Minimum direct gap, ionisation energy and surface energy of films with (100) faces

Below are minimum direct gap, ionisation energy and surface energy for 19 films with (100) faces. All numbers come from PBE calculations run in Quantum ESPRESSO.

```
crystal          crystal structure    film  minimum direct gap (eV)  ionisation energy (eV)  surface energy (J/m²)
Ga3SbAsP(100)                 Imm2   8.2 Å                      0.6                     4.7                    0.5
SrSnN2(100)                 P4/nmm   8.0 Å                      0.3                     3.7                    0.8
ZrGeO4(100)                  I-4m2   3.9 Å                      3.3                     7.7                    0.6
BaLaGaO4(100)                 I4mm   9.9 Å                      2.1                     4.4                    0.8
MgGeO3(100)                   C2/m  11.6 Å                      1.8                     6.8                    0.6
Sr2MgB2O6(100)                C2/m   4.0 Å                      2.5                     4.1                    0.9
AlGa2P2N(100)                 Imm2   7.3 Å                      0.5                     5.1                    0.8
GaIn2As2N(100)                Imm2   7.8 Å                      0.7                     4.9                    0.3
In5As4P(100)                 I-4m2   8.7 Å                      0.8                     4.9                    0.5
RbCuTe(100)                 P4/nmm   9.4 Å                      0.7                     2.9                    0.1
Hg5Te3Se2(100)                  C2  15.4 Å                      0.4                     5.4                    0.2
YClO(100)                   P4/nmm   7.8 Å                      4.7                     6.2                    0.6
CsClO3(100)                 Pmn2_1  13.1 Å                      5.3                     6.3                    0.1
BaBrCl(100)                 P4/nmm  12.3 Å                      4.8                     7.3                    0.2
KClO3(100)                    Pnma  20.7 Å                      5.4                     6.5                    0.1
Zn4HgTeSe4(100)               Imm2   4.2 Å                      1.7                     5.5                    0.2
Al2SeS(100)                 Pmn2_1   5.6 Å                      1.1                     5.0                    0.6
TiSiO4(100)                 Pmn2_1   5.7 Å                      2.9                     7.4                    0.6
ScInO3(100)                   C2/m  11.5 Å                      2.6                     6.6                    1.0
```

Of all entries, ZrGeO4(100) has the highest ionisation energy (7.7 eV) and RbCuTe(100) the lowest (2.9 eV). Broadly, where the minimum direct gap is larger, the ionisation energy is higher too. Sr2MgB2O6(100) and Hg5Te3Se2(100) go against this: Sr2MgB2O6(100) has the larger minimum direct gap (2.5 eV against 0.4 eV), yet its ionisation energy is lower, 4.1 eV against 5.4 eV. BaLaGaO4(100) is a further exception: its minimum direct gap of 2.1 eV is larger than the 0.5 eV of AlGa2P2N(100), yet its ionisation energy, 4.4 eV, is lower than that of AlGa2P2N(100) (5.1 eV).